# Calculated density, transverse speed of sound and estimated Vickers hardness of crystals that contain phosphorus

Using PET-MAD-S 1.6+D3(BJ) as implemented in UPET, we obtain the density, transverse speed of sound and estimated Vickers hardness of 10 crystals that contain phosphorus, shown in the table.

```
crystal           density (g/cm³)  transverse speed of sound (km/s)  estimated Vickers hardness (GPa)
Ga3In2As4P (R3m)              5.3                             2.555                              5.21
In3AsP2 (Imm2)                5.1                             2.335                              4.18
Ga8P5N3 (I-4m2)               4.8                             3.624                              9.46
Al3In3As2P4 (Cm)              4.1                             2.946                              5.40
Al2B3As3P2 (Cm)               3.9                             4.393                             11.45
Al4In3As2P5 (Cm)              3.9                             3.105                              5.70
Al4As3P (Pmm2)                3.4                             3.499                              6.35
GaAlP2 (P3m1)                 3.3                             3.888                              7.46
Al2BP2N (P3m1)                2.8                             5.125                             11.12
Al2PN (P3m1)                  2.8                             4.759                              9.54
```

Averaged over the 7 crystals that contain aluminium, the density is 3.5 g/cm³, compared with 5.1 g/cm³ for the rest. In most cases, the crystal with the higher density has the lower transverse speed of sound. The tendency does not hold for Ga8P5N3 and Al4In3As2P5. With a density of 4.8 g/cm³, Ga8P5N3 exceeds Al4In3As2P5 (3.9 g/cm³) in this respect, but its transverse speed of sound of 3.624 km/s is higher than that of Al4In3As2P5, which is 3.105 km/s.